# Calculated change in volume per atom and distance to the site's neighbours of point defects in crystals that contain aluminium

In the table below are the change in volume per atom and distance to the site's neighbours of 14 point defects in crystals that contain aluminium. These values were not taken from elsewhere but calculated by us with GFN1-xTB in tblite 0.8.0.

```
crystal     crystal structure                      defect  change in volume (%)  mean distance to neighbours (Å)
Al3InAs3P                  Cm  Mg-doped, cell of 32 atoms                -0.363                             2.49
Al3In3AsP5               P3m1  Sn-doped, cell of 48 atoms                -0.361                             2.58
Al7InAs2P6                 C2  Ge-doped, cell of 32 atoms                 0.321                             2.56
AlGaIn3P5                 R3m  Sb-doped, cell of 40 atoms                 0.492                             2.62
AlGa4In3P8                 Pm  Zn-doped, cell of 32 atoms                 0.713                             2.50
Al3AsP2                 I-4m2  Ge-doped, cell of 30 atoms                 0.865                             2.56
Al5GaAs6                 P3m1                       5% Si                 0.888                             2.38
AlInP2                  I-4m2  Zn-doped, cell of 32 atoms                 0.956                             2.56
Al5As4P                   R3m  In-doped, cell of 30 atoms                 1.251                             2.66
GaAlAs2                 F-43m                      25% Sn                 1.491                             2.70
AlIn2AsP2                P3m1  Te-doped, cell of 24 atoms                 2.058                             2.84
Al3As2P                  P3m1                    16.7% Sn                 3.156                             2.67
Al5InP6                  C222  Te-doped, cell of 24 atoms                 3.416                             2.73
Al2Ga2AsP3               Amm2                      25% Cd                 4.112                             2.60
```

As the distance to the site's neighbours becomes larger, the change in volume per atom generally becomes larger as well, though a few crystals may depart from this pattern. The comparison between Sn-doped Al3In3AsP5 and Al5GaAs6 with 5% Si runs the other way. Although the distance to the site's neighbours of Sn-doped Al3In3AsP5 is larger, at 2.58 Å against 2.38 Å, its change in volume per atom is smaller, at -0.361 % against 0.888 %. With a distance to the site's neighbours of 2.62 Å against 2.56 Å for Zn-doped AlInP2, Sb-doped AlGaIn3P5 too has the larger distance to the site's neighbours of its pair, and yet its change in volume per atom, at 0.492 %, is smaller than the 0.956 % found for Zn-doped AlInP2.